**Results for crystals of space group I-4m2: volume per atom and density**

We calculated the volume per atom and density of 15 crystals of space group I-4m2. The calculations used PBE and were run in CP2K 2026.2. Unlike the other columns, the mean atomic mass was not calculated. It is taken from the formula.

| crystal | mean atomic mass (u) | volume per atom (Å³) | density (g/cm³) |
|---|---|---|---|
| HfSi2GeO8 | 36.3 | 10.38 | 5.8 |
| ZrNbGe2O8 | 38.1 | 12.00 | 5.3 |
| Si4Ge2SnC3 | 41.2 | 15.67 | 4.4 |
| LaTaSi2O8 | 42.0 | 12.07 | 5.8 |
| Al2BAs3 | 48.3 | 20.17 | 4.0 |
| Si4Pb | 63.9 | 23.83 | 4.5 |
| LiTa2InN4 | 67.5 | 10.83 | 10.3 |
| InP | 72.9 | 26.72 | 4.5 |
| Ge5Sn | 80.3 | 26.24 | 5.1 |
| ZrPtRuSi2 | 88.7 | 15.80 | 9.3 |
| Ni3Pt3Si2Ge | 98.9 | 14.78 | 11.1 |
| Ge4Pb | 99.5 | 27.66 | 6.0 |
| Ga2GeTe4 | 103.2 | 28.56 | 6.0 |
| AlIn2Sb3 | 103.7 | 34.61 | 5.0 |
| Sn4Pb | 136.4 | 38.37 | 5.9 |

At the top of the range in volume per atom is Sn4Pb, with 38.37 Å³. At the bottom is HfSi2GeO8, with 10.38 Å³. The volume per atom and the mean atomic mass tend to rise together. A larger volume per atom usually comes with a higher mean atomic mass. Si4Ge2SnC3 and LiTa2InN4 break the tendency. With 15.67 Å³, Si4Ge2SnC3 has a larger volume per atom than LiTa2InN4, which has 10.83 Å³. Yet the mean atomic mass of Si4Ge2SnC3, 41.2 u, is lower than that of LiTa2InN4, 67.5 u.